### Calculated extinction coefficient at 193 nm, density, volume per atom and band gap of crystals that contain silicon

For 16 crystals that contain silicon, the table lists extinction coefficient at 193 nm, density, volume per atom and band gap. These are calculated values, obtained with r2SCAN in VASP 6.6.1.

```
crystal        structure  extinction coefficient at 193 nm  density (g/cm³)  volume per atom (Å³)  band gap (eV)
Cd2Si       antifluorite                             1.924            6.345                22.062            0.0
RuSi2             P4/mmm                             2.638            6.088                14.297            0.0
Si3Sn3P8              Pm                             2.470            3.461                23.585            0.0
FeSi2             P4/mmm                             3.164            5.070                12.230            0.0
SiSnAs2            I-42d                             2.249            5.060                24.338            0.0
Mo2Si              P-31m                             2.606            6.913                17.613            0.0
MgCd7Si4           P-43m                             1.991            5.852                21.838            0.0
Fe4Co2SiGe        Pmn2_1                             1.855            8.225                11.154            0.0
Ca3SiO             Pm-3m                             1.436            2.616                20.859            0.2
CuSiBiS              R3m                             2.064            5.965                23.154            0.3
SiSn6O8            F-43m                             1.212            5.188                18.528            1.7
Si2PN3              P2_1                             1.716            3.302                10.825            2.4
SiPb6O8            F-43m                             1.485            7.702                20.112            2.6
SiGe6O8            F-43m                             1.172            4.085                16.040            2.8
ZnSiO3               R3c                             0.179            5.593                 8.399            4.5
MgSiO3               R-3                             0.000            3.813                 8.743            7.1
```

The extinction coefficient at 193 nm is highest for FeSi2, at 3.164, and lowest for MgSiO3, at 0.000. On the whole, crystals with a higher extinction coefficient at 193 nm have a smaller band gap, though not without exceptions. There are exceptions, such as CuSiBiS compared with Fe4Co2SiGe. The extinction coefficient at 193 nm is higher for CuSiBiS, at 2.064 rather than 1.855, and yet the band gap is larger, at 0.3 eV rather than 0.0 eV.